Computed density and mean nearest-neighbour distance for a set of crystals of space group P-6m2

For 7 crystals of space group P-6m2, the density and mean nearest-neighbour distance were calculated with PET-MAD-S 1.6 using UPET 0.3.1, and the results are gathered in the following table. Unlike the other columns, the mean atomic mass is not calculated but simply follows from the formula of each crystal.

| crystal | density (g/cm³) | mean atomic mass (u) | mean nearest-neighbour distance (Å) |
|---|---|---|---|
| Mn3Pt2Mo3 | 12.656 | 105.35 | 2.58 |
| Be3GaBi2P | 6.362 | 77.96 | 2.39 |
| VMoN2 | 7.790 | 43.73 | 2.10 |
| V2SiS2N2 | 4.589 | 31.73 | 2.07 |
| Y4As2Se3 | 4.887 | 82.49 | 2.84 |
| Ag3Pd | 10.675 | 107.51 | 2.85 |
| InPS2 | 4.280 | 52.48 | 2.52 |

As a rough tendency, rather than a strict rule, the mean atomic mass is higher for those crystals whose mean nearest-neighbour distance is larger. Y4As2Se3 runs against this tendency: its mean nearest-neighbour distance of 2.84 Å is larger than that of Mn3Pt2Mo3 (2.58 Å), yet its mean atomic mass, 82.49 u, is lower than the 105.35 u found for Mn3Pt2Mo3. Within this set, Ag3Pd has the largest mean nearest-neighbour distance, at 2.85 Å, whereas V2SiS2N2 has the smallest mean nearest-neighbour distance, at 2.07 Å.